# Defect formation energy and gap between filled and empty levels of point defects in crystals that contain selenium

Listed below are defect formation energy and gap between filled and empty levels of 14 point defects in crystals that contain selenium. All values were calculated with PBE using CP2K.

```
crystal      crystal structure                                                            defect  defect formation energy (eV)  gap between filled and empty levels (eV)
Cd2HgSeS2                 P3m1                               Cd-on-Hg antisite, cell of 24 atoms                        -0.984                                      0.28
GaInTeSe                     –                        Se-on-Te antisite, sheet, cell of 36 atoms                        -0.601                                      0.58
ZnCd3Te2Se2               P3m1       Te-on-Se antisite (next to 3 Cd and 1 Zn), cell of 32 atoms                         0.280                                      0.04
LaPd3Se4                 Pm-3n                                      Pd vacancy, cell of 31 atoms                         0.455                                      0.00
AgBiP2Se6                    –           P-on-Se antisite (3-fold site), sheet, cell of 30 atoms                         1.117                                      0.00
GeSe2                        –                        Se-on-Ge antisite, sheet, cell of 36 atoms                         1.432                                      0.52
BiSbTe2Se                    –                Te vacancy (next to 3 Sb), sheet, cell of 34 atoms                         1.441                                      0.41
CdHgSeS                   Pmm2                               Se-on-Hg antisite, cell of 32 atoms                         1.757                                      0.00
Pb4Te2SeS                 C2/m  Se-on-Pb antisite (next to 1 S, 2 Se and 3 Te), cell of 32 atoms                         1.873                                      0.19
Pt2TeSe3                     –                 Se vacancy (site 2 of 3), sheet, cell of 23 atoms                         1.960                                      0.00
HfSn2Se2S4                   –        Sn vacancy (next to 3 S and 3 Se), sheet, cell of 26 atoms                         2.081                                      0.48
Li2ZnSeO                P4/mmm                               Se-on-Zn antisite, cell of 40 atoms                         2.647                                      0.02
ZnCdSeS                   Pmm2                                 Cd interstitial, cell of 33 atoms                         2.724                                      0.78
In2CdSe4                 P-42m                                      In vacancy, cell of 27 atoms                         3.233                                      0.00
```

The In vacancy in In2CdSe4 has the highest defect formation energy in the table, 3.233 eV. The lowest belongs to the Cd-on-Hg antisite in Cd2HgSeS2, with -0.984 eV. Gap between filled and empty levels and defect formation energy show no clear relation in this table.

The defects carry no charge, and their energies assume exchange of atoms with the pure elements.